Listed here are 7 crystals that contain magnesium together with their maximum zone-centre phonon frequency without LO shift and longitudinal speed of sound. All values were obtained from PET-MAD-S 1.6 calculations carried out in UPET.

```
crystal      structure  max. phonon at Γ, no LO shift (cm⁻¹)  longitudinal speed of sound (km/s)
La2MgCdAg4      P4/mmm                                 167.3                               2.910
Mg2CdBi2         P-3m1                                 219.8                               2.763
MgHg4Te3Se2      I-4m2                                 267.7                               2.901
MgHgTeSe          P3m1                                 283.1                               3.132
MgHg4Se5         I-4m2                                 284.7                               3.025
Mg3PbTe2Se2        R3m                                 288.4                               4.023
CaLiMg2         P4/mmm                                 307.0                               5.399
```

Values of the maximum zone-centre phonon frequency without LO shift extend from 307.0 cm⁻¹ in the case of CaLiMg2 to 167.3 cm⁻¹ in the case of La2MgCdAg4. In most cases, a crystal with a higher maximum zone-centre phonon frequency without LO shift than another also has the higher longitudinal speed of sound of the two. Compared with La2MgCdAg4, Mg2CdBi2 has a higher maximum zone-centre phonon frequency without LO shift (219.8 cm⁻¹ versus 167.3 cm⁻¹) but a lower longitudinal speed of sound (2.763 km/s versus 2.910 km/s), contrary to the general pattern. A mean maximum zone-centre phonon frequency without LO shift of 281.0 cm⁻¹ is found for the 4 crystals that contain selenium, against 231.4 cm⁻¹ for all others in the table.